### Crystals of space group P6/mmm: calculated density of states near the Fermi level and density

Using PBE in GPAW, we calculate the density of states near the Fermi level and density for each of 11 crystals of space group P6/mmm. The table shows the values.

\begin{tabular}{lrr}
\hline
crystal & DOS within 0.2 eV of the Fermi level (states/eV per atom) & density (g/cm³) \\
\hline
BaPt5 & 0.67 & 15.5 \\
YCu5 & 0.57 & 7.4 \\
MoB2 & 0.50 & 7.4 \\
Cd2Bi & 0.49 & 8.9 \\
Cd & 0.41 & 8.0 \\
CuGe & 0.41 & 6.9 \\
CdCu5 & 0.35 & 8.2 \\
TiC2 & 0.34 & 5.0 \\
YZn5 & 0.34 & 6.7 \\
LiCd2 & 0.31 & 6.1 \\
ZrB2 & 0.11 & 6.1 \\
\hline
\end{tabular}

We see density of states near the Fermi level and density move together in most rows: a crystal with a higher density of states near the Fermi level usually has a higher density. YCu5 and CdCu5 go against this tendency: YCu5 has the higher density of states near the Fermi level (0.57 states/eV per atom against 0.35 states/eV per atom), yet its density is lower, 7.4 g/cm³ against 8.2 g/cm³.